### Crystals of space group I-42m: minimum optical phonon frequency, mean nearest-neighbour distance and formation energy

None of the values in this table are measured. The minimum optical phonon frequency, mean nearest-neighbour distance and formation energy of these 14 crystals of space group I-42m come from SevenNet-0 calculations carried out in SevenNet 0.13.0. One column is not a result of the calculations at all: the mean atomic mass is given by the formula.

```
crystal     min. optical phonon at Γ (cm⁻¹)  mean nearest-neighbour distance (Å)  mean atomic mass (u)  formation energy (eV/atom)
LaLuSc2O6                           −222.78                                2.132                 49.98                       −3.45
KScZr2O6                            −217.38                                2.184                 36.25                       −3.03
BaHfTi2O6                           −202.05                                2.107                 50.75                       −2.94
InAgSn2O6                           −201.78                                2.143                 55.61                       −1.24
NaTi2BiO6                           −162.01                                2.071                 42.37                       −2.44
KLaTi2O6                            −145.86                                2.105                 36.97                       −3.05
NaLaRu2O6                           −125.33                                2.090                 46.00                       −1.71
BaHf2SnO6                           −121.56                                2.225                 70.90                       −2.96
SrCaTi2O6                           −110.09                                2.085                 31.94                       −3.17
KNb2BiO6                             −81.52                                2.173                 52.99                       −2.09
BaSrHf2O6                            −27.53                                2.226                 67.79                       −3.41
Ag2HgSiTe4                            25.26                                2.667                119.35                       −0.13
Zr3HfS8                               43.07                                2.576                 59.05                       −1.39
HfZnCu2S4                             56.25                                2.343                 62.40                       −0.77
```

Of all the crystals listed, Ag2HgSiTe4 has the largest mean nearest-neighbour distance (2.667 Å) and NaTi2BiO6 the smallest (2.071 Å). On the whole, mean atomic mass and mean nearest-neighbour distance move in the same direction here. Crystals with a higher mean atomic mass mostly show a larger mean nearest-neighbour distance. The tendency does not hold everywhere. Take BaHfTi2O6 and KScZr2O6: BaHfTi2O6 has the higher mean atomic mass, 50.75 u against 36.25 u, but its mean nearest-neighbour distance of 2.107 Å is smaller than the 2.184 Å of KScZr2O6. Read the negative entries in this phonon table as imaginary frequencies. Where one appears, the structure as given is not stable.